## Crystals that contain indium: calculated minimum direct gaps

For 10 crystals that contain indium, the table gives the minimum direct gaps as we calculate them with GLLB-SC, using GPAW. We relax the crystal structures with PBE before these calculations. We take the mean atomic mass from the formula, not from the calculations.

| crystal | minimum direct gap (eV) | mean atomic mass (u) |
|---|---|---|
| AlGaIn2As4 (Cm) | 0.49 | 78.25 |
| InP (R-3m) | 1.10 | 72.90 |
| GaInAg2S4 (I-4) | 1.69 | 66.07 |
| AlInP2 (P-4m2) | 2.80 | 50.94 |
| ScInN2 (R-3m) | 3.61 | 46.95 |
| Ga5InN6 (Cm) | 2.08 | 45.62 |
| Sc2AlIn3N6 (P1) | 2.97 | 45.45 |
| NaInO2 (R-3m) | 4.28 | 42.45 |
| ScInO3 (P6_3/mmc) | 4.44 | 41.55 |
| Al2InN3 (P3m1) | 2.23 | 35.13 |

The minimum direct gap is largest for ScInO3, at 4.44 eV, and smallest for AlGaIn2As4, at 0.49 eV. Crystals with a higher mean atomic mass mostly have a smaller minimum direct gap. The tendency does not hold for ScInN2 and Al2InN3. Although ScInN2 has the higher mean atomic mass of the two, 46.95 u against 35.13 u, its minimum direct gap of 3.61 eV is larger than the 2.23 eV of Al2InN3. A second exception involves AlInP2 and Ga5InN6: AlInP2 has the higher mean atomic mass (50.94 u against 45.62 u), yet its minimum direct gap is larger than that of Ga5InN6 (2.80 eV against 2.08 eV). We split the table into the 3 crystals that contain gallium and the others. The mean minimum direct gap is 1.42 eV for the first group and 3.06 eV for the second.